Table of elastic constant C11 and Debye temperature for crystals that contain germanium

Using LDA as implemented in CP2K, the elastic constant C11 and Debye temperature were computed for 9 crystals that contain germanium. The table summarizes these values. While the other quantities were calculated, the mean atomic mass is obtained simply from the formula.

| crystal | structure | C11 (GPa) | elastic Debye temperature (K) | mean atomic mass (u) |
|---|---|---|---|---|
| ZrGeO4 | I-4m2 | 327 | 485 | 37.98 |
| SiGe | zinc blende | 148 | 471 | 50.36 |
| Cr3Ge2 | P-6m2 | 317 | 438 | 60.25 |
| SiGe3 | P-4m2 | 166 | 416 | 61.49 |
| GeSnS2 | P4/mmm | 118 | 328 | 63.86 |
| CoGe2 | fluorite | 199 | 316 | 68.06 |
| CoGe | CsCl type | 222 | 275 | 65.78 |
| GeSnTeSe | P4/mmm | 110 | 272 | 99.48 |
| Ge2SnTe3 | P3m1 | 100 | 237 | 107.80 |

The values of elastic constant C11 span the interval between Ge2SnTe3, at 100 GPa, and ZrGeO4, at 327 GPa. A higher elastic constant C11 usually goes together with a lower mean atomic mass in this table. A case that does not fit is that of CoGe and SiGe. The elastic constant C11 is 222 GPa for CoGe and 148 GPa for SiGe, and the mean atomic mass is 65.78 u and 50.36 u, so the crystal with the higher elastic constant C11 here has the higher mean atomic mass. Another case that runs against the tendency involves CoGe2 and GeSnS2. The elastic constant C11 is higher for CoGe2, at 199 GPa, than for GeSnS2, at 118 GPa, whereas the mean atomic mass is higher for CoGe2 (68.06 u) than for GeSnS2 (63.86 u). Averaged over the 3 crystals that contain tin, the elastic constant C11 is 109 GPa. For the remaining crystals the mean is 230 GPa.